### Crystals of space group P-31m: shear modulus, elastic constant C12 and Poisson's ratio

Take 15 crystals of space group P-31m. Their shear modulus, elastic constant C12 and Poisson's ratio, as listed below, were obtained from PBEsol calculations in the unnamed plane-wave code.

| crystal | shear modulus (GPa) | C12 (GPa) | Poisson's ratio |
|---|---|---|---|
| Ni2Ir7 | 190.54 | 232.8 | 0.270 |
| Cr2N | 157.17 | 172.8 | 0.286 |
| Ta2C | 152.16 | 190.3 | 0.274 |
| W2N | 139.93 | 214.4 | 0.328 |
| Co7Ni2 | 119.39 | 160.6 | 0.287 |
| FeCo8Ni3 | 111.35 | 177.8 | 0.295 |
| Ag2Pd7 | 55.69 | 143.9 | 0.362 |
| CaCo2O6 | 52.61 | 116.4 | 0.308 |
| SrSb2O6 | 47.34 | 104.9 | 0.290 |
| CaRh2O6 | 42.33 | 128.3 | 0.316 |
| CaIr2O6 | 41.38 | 134.2 | 0.323 |
| Mn2FeC6N6 | 32.86 | 45.3 | 0.308 |
| Mn2FeP6C6 | 28.49 | 72.4 | 0.368 |
| MgPb2Br6 | 11.24 | 24.8 | 0.344 |
| MgSn2Br6 | 10.79 | 26.2 | 0.352 |

Put the elastic constant C12 next to the shear modulus. Where the elastic constant C12 is higher, the shear modulus is mostly higher as well. Compare W2N with Cr2N. The elastic constant C12 is 214.4 GPa for W2N and 172.8 GPa for Cr2N. The shear modulus is 139.93 GPa for W2N and 157.17 GPa for Cr2N. So here the trend breaks, since the shear modulus of W2N is lower.